Below are 6 crystals of four elements with their bulk modulus, elastic constant C44 and mean nearest-neighbour distance. The values were calculated with PET-OMat-S, using UPET.

```
crystal     structure  bulk modulus (GPa)  C44 (GPa)  mean nearest-neighbour distance (Å)
CaMgSi2Ge2        R3m                55.2      27.09                                2.624
Ti4P2IBr        P-6m2                85.3      66.43                                2.569
Mg5TeSeS3         R3m                46.6      14.70                                2.519
Si2Ge3Sn2C        R3m                59.6      32.13                                2.391
Co2NiSiGe       P-6m2               181.9      78.25                                2.358
Ca2TaVO6       P4/mmm               164.5      66.70                                2.137
```

As a tendency, a higher elastic constant C44 goes with a smaller mean nearest-neighbour distance. Compare CaMgSi2Ge2 with Mg5TeSeS3: elastic constant C44 27.09 GPa against 14.70 GPa, mean nearest-neighbour distance 2.624 Å against 2.519 Å. The elastic constant C44 of CaMgSi2Ge2 is higher, and still its mean nearest-neighbour distance is larger. The mean nearest-neighbour distance ranges from 2.137 Å for Ca2TaVO6 to 2.624 Å for CaMgSi2Ge2.